Films with (010) faces: surface energy and mean nearest-neighbour distance

Listed below are 16 films with (010) faces with their surface energy and mean nearest-neighbour distance, all calculated in VASP with PBEsol.

<table>
<tr><th>crystal</th><th>crystal structure</th><th>film</th><th>surface energy (J/m²)</th><th>mean nearest-neighbour distance (Å)</th></tr>
<tr><td>Ni2SiGe(010)</td><td>Pmc2_1</td><td>5.6 Å</td><td>2.2</td><td>2.2617</td></tr>
<tr><td>GaInTeS2(010)</td><td>Imm2</td><td>7.5 Å</td><td>0.3</td><td>2.4301</td></tr>
<tr><td>ZrHf2TiN4(010)</td><td>C2/m</td><td>7.9 Å</td><td>3.0</td><td>2.1020</td></tr>
<tr><td>VRuO4(010)</td><td>P2_1/c</td><td>9.5 Å</td><td>1.0</td><td>1.8531</td></tr>
<tr><td>GaNi2Bi(010)</td><td>Pmc2_1</td><td>18.0 Å</td><td>0.8</td><td>2.4323</td></tr>
<tr><td>Y3AlO6(010)</td><td>Cm</td><td>6.9 Å</td><td>0.8</td><td>2.0001</td></tr>
<tr><td>GaBSO2(010)</td><td>Ima2</td><td>13.5 Å</td><td>0.5</td><td>1.6561</td></tr>
<tr><td>LiLa2TaO6(010)</td><td>P2_1/c</td><td>8.6 Å</td><td>1.1</td><td>2.0192</td></tr>
<tr><td>HfO2(010)</td><td>Pca2_1</td><td>10.0 Å</td><td>2.0</td><td>2.0430</td></tr>
<tr><td>Ni2CuSn(010)</td><td>Ama2</td><td>9.2 Å</td><td>1.4</td><td>2.4839</td></tr>
<tr><td>ZrHfO4(010)</td><td>P2_1/m</td><td>7.1 Å</td><td>1.1</td><td>2.0063</td></tr>
<tr><td>Nb2O5(010)</td><td>Pmmn</td><td>12.9 Å</td><td>0.7</td><td>1.8647</td></tr>
<tr><td>PdIrSi2(010)</td><td>Pmn2_1</td><td>10.8 Å</td><td>2.4</td><td>2.3968</td></tr>
<tr><td>TiAl2(010)</td><td>Cmmm</td><td>6.0 Å</td><td>1.8</td><td>2.7188</td></tr>
<tr><td>Hf3Ti2C5(010)</td><td>Immm</td><td>6.8 Å</td><td>1.9</td><td>2.1903</td></tr>
<tr><td>InAgBi(010)</td><td>Imm2</td><td>4.2 Å</td><td>0.5</td><td>2.9375</td></tr>
</table>

Of the crystals listed, ZrHf2TiN4(010) has the highest surface energy, at 3.0 J/m², and GaInTeS2(010) the lowest, at 0.3 J/m². No clear link between the surface energy and the mean nearest-neighbour distance appears in these data. For the 3 crystals that contain titanium, the mean surface energy comes to 2.2 J/m². For the others it comes to 1.1 J/m².